The following table summarises shear modulus and volume per atom for 12 crystals of three elements. The values were computed in LAMMPS 22 Jul 2025 at the Stillinger-Weber level. Mean atomic masses are given for reference and were obtained from the formulae, not from the calculations.

| crystal | shear modulus (GPa) | volume per atom (Å³) | mean atomic mass (u) |
|---|---|---|---|
| Hg4Te3Se (R3m) | 15 | 32.24 | 158.02 |
| CdHg4Te5 (R3m) | 15 | 33.75 | 155.28 |
| Hg5Te3Se2 (R3m) | 16 | 31.40 | 154.37 |
| CdHg2Te3 (Imm2) | 16 | 33.79 | 149.40 |
| HgCdTe2 (Cm) | 17 | 33.84 | 142.05 |
| Zn6Te5Se (P31m) | 24 | 27.34 | 92.44 |
| Zn5CdS6 (P3m1) | 28 | 20.56 | 52.64 |
| ZnCd4Se5 (Cm) | 31 | 26.63 | 90.99 |
| Zn6TeS5 (Cm) | 32 | 21.42 | 56.68 |
| Zn5Cd2S7 (R3m) | 33 | 21.13 | 55.44 |
| Zn4TeSe3 (Amm2) | 33 | 24.33 | 78.25 |
| Cd4HgS5 (P6_3mc) | 38 | 24.89 | 81.05 |

Averaged over the 4 crystals that contain sulfur, the shear modulus is 33 GPa. For the remaining crystals the average is 21 GPa. A higher mean atomic mass mostly goes with a lower shear modulus. The tendency does not hold for Cd4HgS5 compared with Zn5CdS6. With mean atomic mass values of 81.05 u and 52.64 u, their shear moduli are 38 GPa and 28 GPa, so the shear modulus of Cd4HgS5 is higher.